# Crystals that contain selenium: elastic constant C44, shear modulus, band gap and entropy at 298 K

Below are 11 crystals that contain selenium with their elastic constant C44, shear modulus, band gap and entropy at 298 K, all computed with PBEsol using Quantum ESPRESSO.

```
crystal,structure,C44 (GPa),shear modulus (GPa),band gap (eV),entropy at 298 K (J/(K·mol of atoms))
TiSe,WC type,135.48,90.8,0.00,26
ZnCdTeSe,R3m,16.17,17.6,0.00,43
ZrSiSe,P4/nmm,88.83,81.8,0.00,26
KAu3Se2,P-3m1,11.80,8.0,0.82,50
Zn2TeSe,P-4m2,34.58,25.9,0.90,39
NaInSe2,R-3m,22.96,25.4,1.01,40
Al2Se3,R-3c,36.98,41.4,1.23,30
SiSe2,P4_12_12,27.34,16.6,1.34,34
Na2Se,antifluorite,15.07,15.2,1.99,37
CsLiSe,P4/nmm,10.84,13.0,2.40,40
MgSe,zinc blende,22.21,15.0,2.52,33
```

Crystals with a higher shear modulus tend to have a higher elastic constant C44. An exception: ZnCdTeSe has a higher shear modulus than SiSe2 (17.6 GPa against 16.6 GPa), yet its elastic constant C44 is lower (16.17 GPa against 27.34 GPa).